Table of substitution energy, change in volume per atom and distance to the site's neighbours for tellurium-doped crystals that contain selenium

Calculated values of substitution energy, change in volume per atom and distance to the site's neighbours are given for 9 tellurium-doped crystals that contain selenium. All calculations were carried out in VASP at the r2SCAN+D3(BJ) level.

| crystal | crystal structure | defect | substitution energy (eV) | change in volume (%) | mean distance to neighbours (Å) |
|---|---|---|---|---|---|
| TaMo3Se8 | P-6m2 | Te-doped, cell of 36 atoms | 0.704 | 1.0 | 2.706 |
| W2Se3S | P-6m2 | Te-doped, cell of 36 atoms | 0.971 | 1.2 | 2.698 |
| Bi4Se3 | R-3m | Te-doped, cell of 28 atoms | 0.269 | 1.3 | 3.052 |
| HfSeS | P-6m2 | Te-doped, cell of 24 atoms | 0.935 | 1.5 | 2.868 |
| SnSe2 | CdI2 type | Te-doped, cell of 27 atoms | 0.563 | 1.6 | 2.886 |
| HfSnSe4 | P-3m1 | Te-doped, cell of 24 atoms | 0.906 | 1.6 | 2.876 |
| TaMoSe4 | P-6m2 | Te-doped, cell of 24 atoms | 0.959 | 1.8 | 2.761 |
| TiSe2 | CdI2 type | Te-doped, cell of 27 atoms | 4.325 | 3.5 | 2.702 |
| PtSe2 | CdI2 type | Te-doped, cell of 27 atoms | 1.824 | 3.6 | 2.753 |

The substitution energies range from 0.269 eV for Te-doped Bi4Se3 to 4.325 eV for Te-doped TiSe2. In general, the substitution energy is lower where the distance to the site's neighbours is larger.

This does not hold for Te-doped HfSeS compared with Te-doped TaMo3Se8. With a larger distance to the site's neighbours, 2.868 Å versus 2.706 Å, Te-doped HfSeS nonetheless has a higher substitution energy, 0.935 eV versus 0.704 eV. For Te-doped W2Se3S and Te-doped TiSe2, the distances to the site's neighbours agree closely (2.698 Å and 2.702 Å), while the substitution energy is 0.971 eV for the first and 4.325 eV for the second.

Energies are given for neutral defects, with the pure elements as reference for the exchanged atoms.